The table below lists the calculated Debye temperature and effective electron mass of 7 crystals that contain barium. All values were obtained with LDA in the unnamed plane-wave code.

| crystal | structure | elastic Debye temperature (K) | electron mass (mₑ) |
|---|---|---|---|
| Ba2Se3S | Pc | 173 | 0.2 |
| Ba4I7Cl | Pm | 137 | 0.5 |
| Ba4I5Cl3 | Pm | 160 | 0.6 |
| Ba2SrCaTi4O12 | I4/mmm | 661 | 0.5 |
| Ba2I2O | Ibam | 146 | 0.5 |
| BaBiAsO6 | P312 | 343 | 0.5 |
| Ba4ICl7 | Pm | 201 | 0.6 |

No clear connection between the effective electron mass and the Debye temperature emerges from these values.